For 17 point defects in crystals that contain zirconium, the maximum atomic spin moment and maximum gap near the Fermi level were calculated in VASP at the HSE06 level and are listed in the table. All calculations start from structures relaxed with PBEsol.

| crystal | crystal structure | defect | max. spin moment of an atom (μB) | max. gap near the Fermi level (eV) |
|---|---|---|---|---|
| ZrSiC2 | R3m | N-doped, +3.6% biaxial strain in the (0001) plane, cell of 28 atoms | 0.069 | 1.790 |
| ZrHfO4 | I-4m2 | 25% F | 0.705 | 4.682 |
| ZrHf2TiO8 | C2/m | Hf vacancy, cell of 35 atoms | 0.602 | 1.996 |
| ZrS2 | – | S vacancy, sheet, cell of 35 atoms | 0.000 | 1.791 |
| ZrHfTiGeO8 | I-4 | H interstitial, cell of 25 atoms | 0.823 | 3.598 |
| ZrO2 | P4_2/nmc | 12.5% Ta | 0.728 | 4.268 |
| BaZrS3 | Pnma | 4.17% Cl | 0.170 | 1.137 |
| ZrHfGe2O8 | I-4m2 | Sb-doped, cell of 36 atoms | 0.195 | 3.178 |
| Zr3Se2S4 | – | Se vacancy, sheet, cell of 26 atoms | 0.200 | 1.375 |
| ZrHfSi2O8 | I-4 | Si vacancy (site 2 of 2), cell of 23 atoms | 0.693 | 3.290 |
| Zr2HfTiO8 | Pm | H interstitial, cell of 25 atoms | 0.839 | 3.367 |
| ZrTi2Pb3O9 | Pm | Sb-doped, cell of 30 atoms | 0.426 | 2.726 |
| Zr3Si3N8 | R3 | N vacancy (next to 3 Si), cell of 27 atoms | 0.080 | 1.617 |
| Ba2ZrTiO6 | P4mm | O vacancy (next to 2 Zr), cell of 29 atoms | 0.002 | 3.353 |
| ZrHf3O8 | P2/m | Hf vacancy (site 2 of 2), cell of 23 atoms | 0.678 | 2.941 |
| Cs2ZrI6 | Fm-3m | 25% Ba | 0.591 | 2.134 |
| BaZrO3 | cubic perovskite | 8.33% P | 0.333 | 2.142 |

The maximum atomic spin moment is largest for the H interstitial in Zr2HfTiO8 and smallest for the S vacancy in ZrS2, with values of 0.839 μB and 0.000 μB. The maximum gap near the Fermi level and the maximum atomic spin moment tend to rise together: where the maximum gap near the Fermi level is larger, the maximum atomic spin moment is usually larger. The O vacancy in Ba2ZrTiO6 and the Hf vacancy in ZrHf2TiO8 break the pattern. The O vacancy in Ba2ZrTiO6 has the larger maximum gap near the Fermi level, 3.353 eV to 1.996 eV, but its maximum atomic spin moment is smaller, 0.002 μB to 0.602 μB. The S vacancy in ZrS2 and BaZrS3 with 4.17% Cl also go against the trend: the S vacancy in ZrS2 has the larger maximum gap near the Fermi level (1.791 eV against 1.137 eV), yet its maximum atomic spin moment is smaller than that of BaZrS3 with 4.17% Cl (0.000 μB against 0.170 μB). Among the 7 crystals that contain hafnium, the maximum atomic spin moment averages 0.648 μB. The other crystals average 0.260 μB.